**Point defects in crystals that contain tungsten: maximum shift of a host atom, maximum gap near the Fermi level and defect formation energy**

For each of 8 point defects in crystals that contain tungsten, the table gives maximum shift of a host atom, maximum gap near the Fermi level and defect formation energy. The values come from calculations with PBEsol, carried out in GPAW.

```
crystal    crystal structure                                                            defect  max. shift of a host atom (Å)  max. gap near the Fermi level (eV)  defect formation energy (eV)
WMo2S6                     –                                W vacancy, sheet, cell of 35 atoms                           0.05                               0.820                          7.49
W2MoS6                     –                               Mo vacancy, sheet, cell of 35 atoms                           0.05                               0.801                          7.27
W3SeS5                     –                  S vacancy (site 5 of 5), sheet, cell of 26 atoms                           0.08                               1.223                          3.20
W2MoSe2S4                  –  Se-on-W antisite (next to 4 S and 2 Se), sheet, cell of 27 atoms                           0.20                               0.853                          5.87
WSe2                       –                         Se-on-W antisite, sheet, cell of 36 atoms                           0.20                               0.500                          5.75
WMo2Se6                    –                 Mo vacancy (site 1 of 2), sheet, cell of 26 atoms                           0.20                               0.694                          5.95
WO3                   P4/nmm                         O vacancy (next to 1 W), cell of 31 atoms                           0.40                               0.760                          3.93
WMoO6                   P4mm                        O vacancy (next to 1 Mo), cell of 31 atoms                           0.47                               0.319                          2.89
```

The table shows a tendency for the defect formation energy to be lower in crystals whose maximum shift of a host atom is larger. An exception is the Se-on-W antisite in W2MoSe2S4: its maximum shift of a host atom is larger than that of the S vacancy in W3SeS5 (0.20 Å against 0.08 Å), but its defect formation energy is higher (5.87 eV against 3.20 eV). Splitting the table into the 4 crystals that contain sulfur and the rest gives a mean maximum shift of a host atom of 0.10 Å for the first group and 0.32 Å for the second.